**Effective electron mass, effective hole mass and band gap across crystals that contain scandium**

The table lists 8 crystals that contain scandium with their effective electron mass, effective hole mass and band gap. All values come from PBE calculations run in Quantum ESPRESSO.

| crystal | structure | electron mass (mₑ) | hole mass (mₑ) | band gap (eV) |
|---|---|---|---|---|
| YSc6InN8 | Pmm2 | 0.28 | 0.4 | 0.30 |
| YSc2InN4 | I-4m2 | 0.31 | 0.4 | 0.80 |
| Sc2Al2GaInN6 | Amm2 | 0.32 | 0.6 | 0.78 |
| ScNbSn2O6 | Amm2 | 0.42 | 0.6 | 2.38 |
| Sc2Al3BN6 | P3m1 | 0.70 | 1.4 | 2.24 |
| YSc4Al2InN8 | Cm | 0.36 | 2.5 | 2.18 |
| LuScGe2O7 | C2 | 0.47 | 2.6 | 4.01 |
| LaSc2BiO6 | R32 | 0.51 | 3.6 | 1.87 |

The effective hole mass and the effective electron mass tend to move together. A larger effective hole mass usually comes with a larger effective electron mass. There can be exceptions. Compare LuScGe2O7 with Sc2Al3BN6. The effective hole mass is 2.6 mₑ for LuScGe2O7 and 1.4 mₑ for Sc2Al3BN6. The effective electron mass is 0.47 mₑ for LuScGe2O7 and 0.70 mₑ for Sc2Al3BN6. So here the trend breaks, since the effective electron mass of LuScGe2O7 is smaller.

Sc2Al3BN6 has the largest effective electron mass here, 0.70 mₑ. YSc6InN8 has the smallest, 0.28 mₑ. Look at the 4 crystals that contain indium. On average their effective electron mass is 0.32 mₑ. For the rest it is 0.53 mₑ.